Each of the 14 crystals that contain potassium in the table has been treated with MACE-MPA-0 in MACE 0.3.16, and the density and mean nearest-neighbour distance given there are the results of these calculations.

| crystal | structure | density (g/cm³) | mean nearest-neighbour distance (Å) |
|---|---|---|---|
| K6BrCl5 | P2/m | 2.030 | 3.20 |
| K4ZnAs2 | R-3m | 2.366 | 2.93 |
| K3CO3F | R-3c | 2.380 | 1.98 |
| K4TiO4 | P-1 | 2.525 | 2.22 |
| RbKCu2O3 | R-3m | 2.782 | 2.17 |
| KMgBO3 | P6_3/mmc | 2.976 | 1.74 |
| K2SeBr6 | Fm-3m | 3.399 | 2.87 |
| KCuO | half-Heusler | 3.792 | 2.56 |
| KScZr2O6 | Amm2 | 4.078 | 2.11 |
| KYHf2S6 | Amm2 | 4.518 | 2.60 |
| KLuS2 | R-3m | 4.602 | 2.83 |
| KYCo2O6 | P4/mmm | 5.141 | 2.04 |
| K2La2BiSb | Pmm2 | 5.223 | 3.36 |
| KAuO2 | P-3m1 | 7.077 | 2.40 |

The density gives little indication of the mean nearest-neighbour distance here. Despite an almost equal density, 2.366 g/cm³ for K4ZnAs2 and 2.380 g/cm³ for K3CO3F, the two crystals show a distinctly different mean nearest-neighbour distance: 2.93 Å and 1.98 Å, respectively.